### Computed bulk modulus, transverse speed of sound, Young's modulus and band gap of crystals of space group P-3m1

The table below gives the bulk modulus, transverse speed of sound, Young's modulus and band gap of 13 crystals of space group P-3m1, all calculated with LDA in VASP.

```
crystal	bulk modulus (GPa)	transverse speed of sound (km/s)	Young's modulus (GPa)	band gap (eV)
LiAuSn2	44.1	1.4	47.84	0.000
Ca3Tl2Cd	43.3	1.9	61.10	0.000
Y3MgTl2	65.7	2.0	79.81	0.000
CoAgSb2	111.0	2.1	106.17	0.000
Y3Mg2Tl	55.7	2.2	72.91	0.000
Na2PdC2	54.7	2.6	61.01	0.665
MgBe2As2	84.8	3.5	125.48	0.275
CaBe2As2	80.1	3.5	127.54	0.510
Mg2CdO3	167.7	4.0	229.28	2.208
Ca2MgO3	140.2	5.0	221.88	3.840
MgBe2P2	97.2	5.0	154.50	0.497
Sc2AlN3	239.4	6.2	405.57	0.188
MgBe2N2	205.2	7.6	426.82	4.151
```

Crystals with a higher bulk modulus mostly have a higher Young's modulus as well, though not without exceptions. Compare CoAgSb2 with CaBe2As2: bulk modulus 111.0 GPa against 80.1 GPa, Young's modulus 106.17 GPa against 127.54 GPa. The bulk modulus of CoAgSb2 is higher, and still its Young's modulus is lower. Down one group, with the rest of the formula fixed, the bulk modulus falls at each step: MgBe2N2 205.2 GPa, MgBe2P2 97.2 GPa, MgBe2As2 84.8 GPa.